For 10 crystals of space group R3m that contain nitrogen, we calculated the band gaps. The calculations used GLLB-SC and were carried out in GPAW. A separate method, PBEsol, was used to relax the structures first. Unlike the other columns, the mean atomic mass is not a calculated value. It is read off the formula.

| crystal | mean atomic mass (u) | band gap (eV) |
|---|---|---|
| LiCNO | 12 | 8.0 |
| NaCNO | 16 | 8.2 |
| KNO3 | 20 | 5.6 |
| KCNO | 20 | 8.8 |
| Ge2SiN4 | 33 | 3.7 |
| CaScTlN2 | 63 | 3.2 |
| BaSrNF | 64 | 3.7 |
| In2BrN | 81 | 1.3 |
| BaHfN2 | 86 | 3.5 |
| BaSrIN | 91 | 3.5 |

The band gap is largest for KCNO (8.8 eV) and smallest for In2BrN (1.3 eV). Look down the table, and a pattern appears. A higher mean atomic mass generally goes with a smaller band gap. KCNO and LiCNO go against this tendency. KCNO has the higher mean atomic mass, 20 u against 12 u. Yet its band gap is larger, 8.8 eV against 8.0 eV. BaSrIN and In2BrN likewise do not fit. The mean atomic mass of BaSrIN (91 u) is higher than that of In2BrN (81 u). The band gap of BaSrIN (3.5 eV) is nevertheless larger than that of In2BrN (1.3 eV). Among the crystals, 3 contain carbon. Their mean band gap is 8.3 eV, compared with 3.5 eV for the others. In LiCNO 8.0 eV, NaCNO 8.2 eV, KCNO 8.8 eV, a single element moves down its group. The band gap climbs steadily along the way.